**Crystals of space group Cmmm and their density and band gap**

We used GPAW with revPBE to calculate the density and band gap of 14 crystals of space group Cmmm. The table shows the values. The mean atomic mass is not a calculated result. It follows from the formula.

```
crystal,mean atomic mass (u),density (g/cm³),band gap (eV)
TiSiO4,23.3,4.05,1.14
TiSi,38.0,4.24,0.00
ZrSiO4,30.6,4.74,1.52
SiGeO4,27.5,5.03,2.46
Sc2AlInN4,36.0,5.29,1.01
Al3InN4,31.5,5.33,2.88
TiSnO4,38.4,5.41,1.64
SiSn3O8,42.7,6.17,1.01
GeSnO4,42.6,6.26,0.60
NbSi,60.5,6.26,0.00
GeSn3O8,46.4,6.43,0.60
HfSiO4,45.1,7.04,1.81
Hf3SiO8,57.6,8.12,2.75
VW,117.4,12.97,0.00
```

- The highest density in the table is that of VW, 12.97 g/cm³. The lowest is that of TiSiO4, 4.05 g/cm³.
- Where the density is higher, the mean atomic mass is usually higher too.
- The tendency does not hold for HfSiO4 and NbSi. Although the density of HfSiO4 is higher (7.04 g/cm³ against 6.26 g/cm³), its mean atomic mass is lower (45.1 u against 60.5 u).
- Density is the mean atomic mass divided by the volume per atom. For NbSi, the volume per atom of 16.036 Å³ is above the 10.643 Å³ of HfSiO4. This more than offsets its heavier atoms, so NbSi is the less dense crystal.
- Averaged over the 3 crystals that contain titanium, the density is 4.57 g/cm³. The other crystals average 6.69 g/cm³.
- Replacing one element by the next in its group raises the density each time: TiSiO4 4.05 g/cm³, ZrSiO4 4.74 g/cm³, HfSiO4 7.04 g/cm³.